Table of band gap and electron affinity for films with (110) faces

The table below gives the band gap and electron affinity of 10 films with (110) faces, which I calculated with rSCAN in GPAW 26.7.0. All structures used here had first been relaxed with PBEsol.

| crystal | crystal structure | film | band gap (eV) | electron affinity (eV) |
|---|---|---|---|---|
| AlP(110) | zinc blende | 5.8 Å | 0.59 | 5.257 |
| GaCuSe2(110) | I-42d | 5.9 Å | 0.77 | 4.781 |
| ZnSnAs2(110) | I-42d | 4.1 Å | 1.09 | 4.283 |
| SiGe(110) | zinc blende | 11.7 Å, H-capped | 1.20 | 3.459 |
| Ge(110) | diamond | 8.0 Å, H-capped | 1.21 | 3.436 |
| GaP(110) | zinc blende | 17.3 Å | 1.33 | 4.306 |
| CdTe(110) | zinc blende | 11.4 Å | 1.72 | 3.822 |
| GeS2(110) | I-42d | 9.8 Å | 2.26 | 4.699 |
| LiH(110) | rock salt | 9.8 Å | 3.40 | 1.085 |
| LiCl(110) | rock salt | 9.0 Å | 5.71 | 1.271 |

LiCl(110) has the largest band gap in the table, at 5.71 eV, and AlP(110) the smallest, at 0.59 eV. Crystals with a larger band gap mostly have a smaller electron affinity.

GeS2(110) goes against this. Its band gap is larger than that of SiGe(110) (2.26 eV against 1.20 eV), yet its electron affinity is larger (4.699 eV against 3.459 eV). I see the same kind of exception when comparing CdTe(110) with Ge(110). The band gap of CdTe(110) is larger, 1.72 eV against 1.21 eV, yet the electron affinity of CdTe(110) is larger, 3.822 eV against 3.436 eV for Ge(110).